Crystals of space group Im-3m: calculated volume per atom and density

The table below collects the calculated volume per atom and density of 15 crystals of space group Im-3m, obtained with PBE in the unnamed plane-wave code. As for the mean atomic mass, it follows from the formula and involves no calculation.

| crystal | volume per atom (Å³) | density (g/cm³) | mean atomic mass (u) |
|---|---|---|---|
| BeH4 | 4.89 | 0.9 | 2.6 |
| TiH4 | 7.75 | 2.2 | 10.4 |
| Mg3TiB4 | 11.50 | 3.0 | 20.5 |
| K4BeCl3 | 29.96 | 1.9 | 34.0 |
| CdF4 | 14.35 | 4.4 | 37.7 |
| GaS3 | 17.51 | 3.9 | 41.5 |
| SbS4 | 23.61 | 3.5 | 50.0 |
| Na3TlCl4 | 24.36 | 3.5 | 51.9 |
| Ga4ICl3 | 27.09 | 3.9 | 64.0 |
| BiS4 | 25.89 | 4.3 | 67.4 |
| InAs3 | 22.12 | 6.4 | 84.9 |
| InSb4 | 32.82 | 6.1 | 120.4 |
| Sb | 35.18 | 5.7 | 121.8 |
| LaTe4 | 39.00 | 5.5 | 129.9 |
| PbSb3 | 31.25 | 7.6 | 143.1 |

Crystals with a higher density mostly have a higher mean atomic mass as well. Against this tendency, CdF4 has a higher density than Na3TlCl4 (4.4 g/cm³ against 3.5 g/cm³) but a lower mean atomic mass (37.7 u against 51.9 u).

Compared with CdF4, Na3TlCl4 has the heavier atoms, yet its volume per atom of 24.36 Å³, against 14.35 Å³, is enough to make it the less dense of the two. At the top of the range in density stands PbSb3 with 7.6 g/cm³, while BeH4, with 0.9 g/cm³, sits at the bottom. On average, the density is 5.7 g/cm³ for the 4 crystals that contain antimony, against 3.6 g/cm³ for the rest.